We calculated the band gap and formation energy of 15 crystals that contain tellurium with revPBE+D3(BJ), using CP2K, and collected the results in the table.

```
crystal             band gap (eV)  formation energy (eV/atom)
In6Te2C3S (Cm)               0.00                       0.422
In6TeC3S2 (Cm)               0.00                       0.319
Ba2Ag2TeC (P-6m2)            0.00                       0.069
Hg4Te3Se (P-43m)             0.00                      -0.049
Hg5TeSe4 (I-4m2)             0.00                      -0.096
Sb2Te2S (R3m)                0.22                      -0.188
CdHgTeSe (P3m1)              0.00                      -0.223
ZnCdTe2 (I-42d)              1.07                      -0.318
Zn2HgTe2Se (I-4m2)           0.29                      -0.370
Cd4Te2SeS (Pm)               0.24                      -0.408
ZnTe (wurtzite)              1.42                      -0.442
MgCdTe2 (I-42d)              1.66                      -0.515
Zn5TeSe4 (I-4m2)             1.22                      -0.577
Mg5TeSe4 (I-4m2)             2.02                      -1.070
LaTe (rock salt)             0.00                      -1.619
```

The 3 crystals that contain carbon have a mean band gap of 0.00 eV, the others one of 0.68 eV. Where the formation energy is higher, the band gap is usually smaller. LaTe and ZnCdTe2 break the rule: ZnCdTe2 has a higher formation energy (-0.318 eV/atom against -1.619 eV/atom) and still a larger band gap (1.07 eV against 0.00 eV). As a rule, revPBE+D3(BJ) gives band gaps that are smaller than the measured ones.